This table holds calculated band gaps for 6 crystals that contain indium. The calculations used r2SCAN+rVV10 and were run in VASP. I took the structures from an earlier relaxation with PBEsol. Mean atomic masses are taken from the formulas and are not calculated results.

| crystal | mean atomic mass (u) | band gap (eV) |
|---|---|---|
| YIn3 (Cu3Au type) | 108.3 | 0.000 |
| Al2In4Sb3P3 (P3m1) | 81.0 | 0.000 |
| AlIn3SbP3 (Pmm2) | 73.3 | 0.902 |
| GaInP2 (P-4m2) | 61.6 | 1.411 |
| Sc4AlIn3N8 (Cm) | 41.5 | 1.418 |
| AlIn3P4 (R3m) | 61.9 | 1.534 |

The mean atomic mass and the band gap tend to move in opposite directions in this set. An exception to this is AlIn3P4. Its mean atomic mass (61.9 u) is higher than that of GaInP2 (61.6 u), yet its band gap (1.534 eV) is larger than the 1.411 eV of GaInP2. Not all of these crystals are known to be makeable, and some exist only on paper. Calculations like these do not settle that.